Below are calculated values of densities of states near the Fermi level for 14 crystals that contain iron. The calculations used WC in FLEUR. The geometries used here come from an earlier relaxation with LDA. The column of mean atomic mass comes from the formula, not from the calculations.

<table>
<tr><th>crystal</th><th>structure</th><th>mean atomic mass (u)</th><th>DOS within 0.2 eV of the Fermi level (states/eV per atom)</th></tr>
<tr><td>Fe7Pt</td><td>Im-3m</td><td>73.2</td><td>0.898</td></tr>
<tr><td>Fe7Co</td><td>Im-3m</td><td>56.2</td><td>0.891</td></tr>
<tr><td>Fe3Co3Si2</td><td>R3m</td><td>50.1</td><td>0.549</td></tr>
<tr><td>HfTa2Fe</td><td>P4/mmm</td><td>149.1</td><td>0.828</td></tr>
<tr><td>Sc2HfFe</td><td>P4/mmm</td><td>81.1</td><td>1.015</td></tr>
<tr><td>BaFeO3</td><td>cubic perovskite</td><td>48.2</td><td>0.225</td></tr>
<tr><td>Fe3Ni3Pt2</td><td>P4mm</td><td>91.7</td><td>0.936</td></tr>
<tr><td>Mn2Fe3</td><td>C2/m</td><td>55.5</td><td>1.621</td></tr>
<tr><td>Fe2CoNiB2</td><td>Fmm2</td><td>41.8</td><td>1.047</td></tr>
<tr><td>Fe7Ni</td><td>C2/m</td><td>56.2</td><td>1.083</td></tr>
<tr><td>Fe3NiB2</td><td>Fmm2</td><td>41.3</td><td>0.882</td></tr>
<tr><td>MnFe2</td><td>CdI2 type</td><td>55.5</td><td>1.563</td></tr>
<tr><td>Fe7Pd</td><td>Im-3m</td><td>62.2</td><td>1.054</td></tr>
<tr><td>Fe3RhN</td><td>Pm-3m</td><td>56.9</td><td>1.224</td></tr>
</table>

No clear link between mean atomic mass and density of states near the Fermi level appears here. Fe7Co and MnFe2 match closely in mean atomic mass (56.2 u, 55.5 u). Their density of states near the Fermi level values of 0.891 states/eV per atom and 1.563 states/eV per atom do not.